Fermi velocity and density of states near the Fermi level in a set of crystals that contain gold

The table below lists Fermi velocity and density of states near the Fermi level for 13 crystals that contain gold, calculated with PBE in Elk. These calculations start from structures relaxed earlier with PBEsol. The mean atomic masses were worked out from the formulas alone.

```json
[
  {"crystal": "KAu2 (P6/mmm)", "mean Fermi velocity (×10⁵ m/s)": 10.1, "mean atomic mass (u)": 144.35, "DOS within 0.2 eV of the Fermi level (states/eV per atom)": 0.21},
  {"crystal": "ZnAu (CsCl type)", "mean Fermi velocity (×10⁵ m/s)": 15.3, "mean atomic mass (u)": 131.18, "DOS within 0.2 eV of the Fermi level (states/eV per atom)": 0.23},
  {"crystal": "NaAu2 (P6/mmm)", "mean Fermi velocity (×10⁵ m/s)": 12.8, "mean atomic mass (u)": 138.98, "DOS within 0.2 eV of the Fermi level (states/eV per atom)": 0.24},
  {"crystal": "Ag3Au (R-3m)", "mean Fermi velocity (×10⁵ m/s)": 13.3, "mean atomic mass (u)": 130.15, "DOS within 0.2 eV of the Fermi level (states/eV per atom)": 0.25},
  {"crystal": "AgAu2 (Immm)", "mean Fermi velocity (×10⁵ m/s)": 12.2, "mean atomic mass (u)": 167.27, "DOS within 0.2 eV of the Fermi level (states/eV per atom)": 0.26},
  {"crystal": "Cu3Au (Cu3Au type)", "mean Fermi velocity (×10⁵ m/s)": 8.5, "mean atomic mass (u)": 96.90, "DOS within 0.2 eV of the Fermi level (states/eV per atom)": 0.29},
  {"crystal": "Li2GaAu (F-43m)", "mean Fermi velocity (×10⁵ m/s)": 10.4, "mean atomic mass (u)": 70.14, "DOS within 0.2 eV of the Fermi level (states/eV per atom)": 0.30},
  {"crystal": "ZnAu (R-3m)", "mean Fermi velocity (×10⁵ m/s)": 10.9, "mean atomic mass (u)": 131.18, "DOS within 0.2 eV of the Fermi level (states/eV per atom)": 0.30},
  {"crystal": "In2Au (antifluorite)", "mean Fermi velocity (×10⁵ m/s)": 11.4, "mean atomic mass (u)": 142.20, "DOS within 0.2 eV of the Fermi level (states/eV per atom)": 0.35},
  {"crystal": "GaAuSn (I4mm)", "mean Fermi velocity (×10⁵ m/s)": 10.6, "mean atomic mass (u)": 128.47, "DOS within 0.2 eV of the Fermi level (states/eV per atom)": 0.43},
  {"crystal": "InAuP2 (R3m)", "mean Fermi velocity (×10⁵ m/s)": 6.2, "mean atomic mass (u)": 93.43, "DOS within 0.2 eV of the Fermi level (states/eV per atom)": 0.54},
  {"crystal": "MnAu (CsCl type)", "mean Fermi velocity (×10⁵ m/s)": 6.2, "mean atomic mass (u)": 125.95, "DOS within 0.2 eV of the Fermi level (states/eV per atom)": 0.61},
  {"crystal": "AuPd (R-3m)", "mean Fermi velocity (×10⁵ m/s)": 5.2, "mean atomic mass (u)": 151.69, "DOS within 0.2 eV of the Fermi level (states/eV per atom)": 0.63}
]
```

Crystals with a higher Fermi velocity tend to have a lower density of states near the Fermi level, though not in every case. The tendency does not hold for AgAu2 and KAu2. Although AgAu2 has the higher Fermi velocity, 12.2 ×10⁵ m/s compared with 10.1 ×10⁵ m/s, its density of states near the Fermi level of 0.26 states/eV per atom is higher than the 0.21 states/eV per atom of KAu2. A further exception is In2Au compared with Cu3Au. Although In2Au has a higher Fermi velocity (11.4 ×10⁵ m/s versus 8.5 ×10⁵ m/s), its density of states near the Fermi level of 0.35 states/eV per atom is higher than the 0.29 states/eV per atom found for Cu3Au.